Computed longitudinal speed of sound and formation energy for crystals that contain tantalum

Here are the longitudinal speed of sound and formation energy of 10 crystals that contain tantalum. None of these values is taken from experiment: each comes from my own SevenNet-l3i5+D3(BJ) calculation in SevenNet 0.13.0.

```
crystal           structure  longitudinal speed of sound (km/s)  formation energy (eV/atom)
TaNbN2                 Imm2                               6.589                       −1.11
TaCuO3                 R-3c                               5.769                       −2.00
LaTaPb2O6              C2/m                               4.189                       −2.37
Rb2TaNbO6              I4mm                               4.334                       −2.53
Na2TaNbO6                R3                               5.810                       −2.58
Li2TaNbO6               R-3                               6.527                       −2.61
KTaO3      cubic perovskite                               7.073                       −2.74
LiTaO3                  R3c                               5.523                       −2.76
LaMg2TaO6              C2/m                               5.572                       −2.89
Li2TaOF5               P3_1                               4.512                       −3.13
```

- The longitudinal speed of sound and the formation energy do not appear to be related in any clear way here.
- In this table KTaO3 has the highest longitudinal speed of sound, 7.073 km/s, and LaTaPb2O6 the lowest, 4.189 km/s.
- For TaNbN2 the longitudinal speed of sound is 6.589 km/s, for Li2TaNbO6 it is 6.527 km/s, nearly the same value. The formation energy, in contrast, is −1.11 eV/atom for TaNbN2 and −2.61 eV/atom for Li2TaNbO6.

These results say nothing about whether each crystal can be made. A few exist only on paper.